For 10 crystals that contain gallium, we calculated the densities with PET-OMat-S+D3(BJ) in UPET, and the results are collected in the table below. From the formula alone, the mean atomic mass is fixed, so it is not a computed result.

| crystal | structure | density (g/cm³) | mean atomic mass (u) |
|---|---|---|---|
| YSc2Ga3N6 | C2 | 5.9 | 39.34 |
| GaS | P6_3mc | 3.9 | 50.89 |
| Ga2TeSe2 | P1 | 5.3 | 85.00 |
| AlGa2P3 | I-4m2 | 3.6 | 43.23 |
| GaAl3As4 | Amm2 | 4.1 | 56.29 |
| Ga2AsP | Cm | 4.7 | 61.34 |
| Ga12BiSb2As3P6 | P1 | 5.1 | 70.82 |
| AlGaSbP | R3m | 4.3 | 62.36 |
| Al5Ga3Te2Se3S3 | P3m1 | 3.9 | 58.27 |
| ScAlGaN3 | P3m1 | 5.3 | 30.61 |

The density and the mean atomic mass do not appear to be related in any systematic way here. The 5 crystals that contain aluminium have a mean density of 4.2 g/cm³, compared with 5.0 g/cm³ for the rest.